**Films that contain copper: surface energy and mean nearest-neighbour distance**

The surface energy and mean nearest-neighbour distance of 12 films that contain copper follow. They were calculated with SevenNet, using SevenNet-0.

| crystal | crystal structure | film | surface energy (J/m²) | mean nearest-neighbour distance (Å) |
|---|---|---|---|---|
| YCuO2(11-20) | R-3m | 7.0 Å | 0.9 | 1.903 |
| CoCuSi2(010) | Pmc2_1 | 5.8 Å | 1.4 | 2.324 |
| AlNiCu2(110) | F-43m | 8.1 Å | 1.4 | 2.454 |
| CuSnO2(100) | I4mm | 3.8 Å | 0.4 | 1.998 |
| CoCu3(111) | Cu3Au type | 6.1 Å | 1.5 | 2.535 |
| Al2CuAg(11-20) | R3m | 4.3 Å | 1.0 | 2.590 |
| NiCu2Pt(010) | C2/m | 5.3 Å | 1.8 | 2.446 |
| CoNiCu2(100) | I-4m2 | 3.5 Å | 1.8 | 2.455 |
| Cu2HgI4(101) | I-42m | 5.6 Å | 0.1 | 2.570 |
| In4CuAg(100) | I422 | 6.8 Å | 0.4 | 2.770 |
| Cu2AgAuSn2(100) | I4mm | 8.4 Å | 0.6 | 2.677 |
| InCuO2(11-20) | P3m1 | 5.2 Å | 0.4 | 1.976 |

No consistent relation between the mean nearest-neighbour distance and the surface energy appears in this set.